## Calculated lattice parameter c, density and volume per atom of crystals of space group C2/m that contain bismuth

The unnamed code was used with HSE06 to calculate the lattice parameter c, density and volume per atom of 7 crystals of space group C2/m that contain bismuth. The table gives the results. The mean atomic mass was worked out from the formula. The calculations did not produce it.

| crystal | c (Å) | density (g/cm³) | volume per atom (Å³) | mean atomic mass (u) |
|---|---|---|---|---|
| Ba2TaBiO6 | 6.093 | 8.053 | 15.684 | 76.1 |
| Ba2SrCaLi4Bi4 | 8.571 | 5.792 | 30.246 | 105.5 |
| Cd2Ag3BiO6 | 6.660 | 7.486 | 15.776 | 71.1 |
| Ba2SrCaAg4Bi4 | 8.559 | 7.445 | 31.036 | 139.1 |
| MgBi2O6 | 6.673 | 7.306 | 13.593 | 59.8 |
| Ba2SrCaCu4Bi4 | 8.126 | 7.197 | 28.697 | 124.4 |
| Ba2Na4SrCaBi4 | 9.158 | 5.406 | 34.053 | 110.9 |

In most pairs of crystals, the one with the higher density has the smaller lattice parameter c. Ba2SrCaAg4Bi4 is an exception. Its density is higher than that of MgBi2O6, 7.445 g/cm³ against 7.306 g/cm³. Yet its lattice parameter c is larger, 8.559 Å against 6.673 Å. The mean density is 6.460 g/cm³ for the 4 crystals that contain calcium. It is 7.615 g/cm³ for the remaining ones. The density is highest for Ba2TaBiO6 and lowest for Ba2Na4SrCaBi4. The values are 8.053 g/cm³ and 5.406 g/cm³. Compare Cd2Ag3BiO6 and Ba2SrCaAg4Bi4. Their density is close, at 7.486 g/cm³ and 7.445 g/cm³. Their lattice parameter c is far apart, at 6.660 Å and 8.559 Å.